Calculations with PBE in Quantum ESPRESSO provided the maximum zone-centre phonon frequency without LO shift and formation energy of 13 crystals of space group R-3m that contain oxygen, which are summarized in the table below.

```
crystal,"max. phonon at Γ, no LO shift (cm⁻¹)",formation energy (eV/atom)
Ti2O3,872.26,-2.54
Nb2CO,729.82,-1.20
MgPtO2,725.55,-1.42
Hf2CO,661.76,-1.76
InCuO2,631.43,-1.13
Cu3AgO2,608.40,-0.35
LiCoO2,570.41,-1.50
LiGaO2,553.43,-1.95
MgZnO2,520.75,-1.98
KBiO2,385.41,-1.29
KSbO2,379.33,-1.17
CsBiO2,367.12,-1.19
Ba2TeO,212.75,-1.94
```

Comparing the formation energy with the maximum zone-centre phonon frequency without LO shift across the table reveals no consistent pattern. The formation energy ranges from −2.54 eV/atom for Ti2O3 to −0.35 eV/atom for Cu3AgO2.